**Table of maximum atomic spin moment and formation energy for crystals of three elements**

For 12 crystals of three elements, I ran PBEsol calculations in VASP and collected the maximum atomic spin moment and formation energy in the table below. The mean atomic mass follows from the formula alone and was not computed.

```
crystal    structure  mean atomic mass (u)  max. spin moment of an atom (μB)  formation energy (eV/atom)
Mn2Co3Pt3       Pmm2                   109                              2.94                       -0.09
CdCoTe2          R3m                   107                              1.40                        0.04
MnCdTe2       P4/mmm                   106                              4.22                       -0.06
MgMn3Te4       P-4m2                    87                              4.04                       -0.18
HfTiCu3       P2_1/m                    83                              0.26                       -0.13
YCrGe2          Cmcm                    72                              2.48                       -0.32
MnPdSi         P-62m                    63                              2.50                       -0.39
MnFeCo2         C2/m                    57                              2.38                        0.09
VWO4          Pmn2_1                    50                              1.34                       -2.23
MnIn2O4       spinel                    50                              4.37                       -1.56
MnCoB2        Pmc2_1                    34                              1.62                       -0.47
MgFeO2          C2/m                    28                              3.49                       -1.81
```

There is a tendency for the formation energy to be higher where the mean atomic mass is higher. An exception to this is MgMn3Te4 compared with MnFeCo2. Its mean atomic mass is higher (87 u against 57 u), and still its formation energy (-0.18 eV/atom) is lower than that of MnFeCo2 (0.09 eV/atom).

Averaged over the 3 entries that contain oxygen, the formation energy is -1.87 eV/atom. The remaining crystals average -0.17 eV/atom. The extremes of the formation energy are MnFeCo2 at 0.09 eV/atom and VWO4 at -2.23 eV/atom.